I ran r2SCAN calculations in VASP 6.6.1 for 13 crystals that contain manganese, and the table collects the resulting net spin moment per atom, degree of spin polarisation near the Fermi level and density of states near the Fermi level. Unlike the other values, the mean atomic mass comes straight from the chemical formula.

| crystal | structure | mean atomic mass (u) | net moment per atom (μB) | degree of spin polarisation (%) | DOS within 0.2 eV of the Fermi level (states/eV per atom) |
|---|---|---|---|---|---|
| Sr2MnMoO6 | Fm-3m | 42 | 0.4 | 10.8 | 0.31 |
| MnW3 | R-3m | 152 | 0.5 | 40.8 | 0.75 |
| MnFeBi2O6 | R-3 | 62 | 0.7 | 54.8 | 0.23 |
| MnGa2Pt4Re | R-3m | 145 | 0.8 | 0.7 | 0.45 |
| MnPbPF | P4/nmm | 78 | 0.8 | 13.4 | 0.45 |
| SrMnAuAs2 | I-4m2 | 98 | 0.8 | 59.4 | 0.26 |
| ZrMn2 | cubic Laves | 67 | 0.9 | 5.2 | 1.08 |
| MnZn2 | P4/mmm | 62 | 1.1 | 33.3 | 0.48 |
| MnRhSb | half-Heusler | 93 | 1.2 | 3.5 | 0.59 |
| MnGaPt | half-Heusler | 107 | 1.4 | 40.4 | 0.65 |
| MnFe2Si | Heusler | 49 | 1.4 | 20.8 | 0.93 |
| MnGa | CsCl type | 62 | 1.7 | 56.3 | 0.54 |
| MnSb | NiAs type | 88 | 1.9 | 4.6 | 0.40 |

SrMnAuAs2 has the highest degree of spin polarisation near the Fermi level here (59.4 %), while MnGa2Pt4Re sits at the other end with 0.7 %. The density of states near the Fermi level tells me little about the degree of spin polarisation near the Fermi level here. The two do not seem to be related in any clear way.

Whether each of these crystals can be made is not something these calculations reveal, and some of them are known only on paper.